Calculated band gaps for crystals that contain arsenic

Calculations with PBE0@PBE in GPAW 26.7.0 supplied the band gaps for the 7 crystals that contain arsenic listed here. The atomic positions and cell shapes come from a prior relaxation at the PBE level. No calculation was needed for the mean atomic mass, which is fixed by the composition of each crystal.

| crystal | structure | mean atomic mass (u) | band gap (eV) |
|---|---|---|---|
| AlGa2As3 | P3m1 | 65 | 1.876 |
| Al2GaAsP2 | P3m1 | 43 | 2.537 |
| Zn2As2O7 | C2/m | 36 | 4.466 |
| CaCd2As2 | P-3m1 | 83 | 1.427 |
| AlGa2As3 | C222 | 65 | 1.948 |
| AlIn3As2P2 | Pm | 73 | 1.763 |
| GaBAs2 | P-4m2 | 58 | 1.678 |

Of all the entries, Zn2As2O7 shows the largest band gap and CaCd2As2 the smallest: 4.466 eV against 1.427 eV. Crystals with a higher mean atomic mass tend, on the whole, to have a smaller band gap. The trend fails for AlGa2As3 (P3m1) against GaBAs2: AlGa2As3 (P3m1) leads in mean atomic mass (65 u against 58 u), but its band gap is larger (1.876 eV against 1.678 eV).